Using tblite and GFN1-xTB, the mean nearest-neighbour distance, Young's modulus and density were calculated for 10 crystals of space group Cmc2_1, as listed in the table below.

```
crystal	mean nearest-neighbour distance (Å)	Young's modulus (GPa)	density (g/cm³)
B3PN2	1.6646	556.88	3.3
B3As2N	1.7469	410.38	5.2
B3AsP2	1.9871	315.69	3.8
Al3As2P	2.3832	82.33	3.4
Al3AsP2	2.3879	89.56	2.8
Si5Sn	2.4188	77.38	2.9
Al2GaAs3	2.4277	76.23	4.3
Si2Ge3Sn	2.4696	86.01	4.5
SiGe3Sn2	2.4905	71.77	5.1
In3AsP2	2.5893	56.91	4.9
```

B3PN2 has the highest Young's modulus in the table, at 556.88 GPa, and In3AsP2 the lowest, at 56.91 GPa. The Young's modulus mostly falls as the mean nearest-neighbour distance rises. Si2Ge3Sn does not fit this tendency. Its mean nearest-neighbour distance is larger than that of Si5Sn (2.4696 Å against 2.4188 Å), yet its Young's modulus is higher (86.01 GPa against 77.38 GPa). Averaged over the 3 crystals that contain boron, the Young's modulus is 427.65 GPa. For the rest it is 77.17 GPa.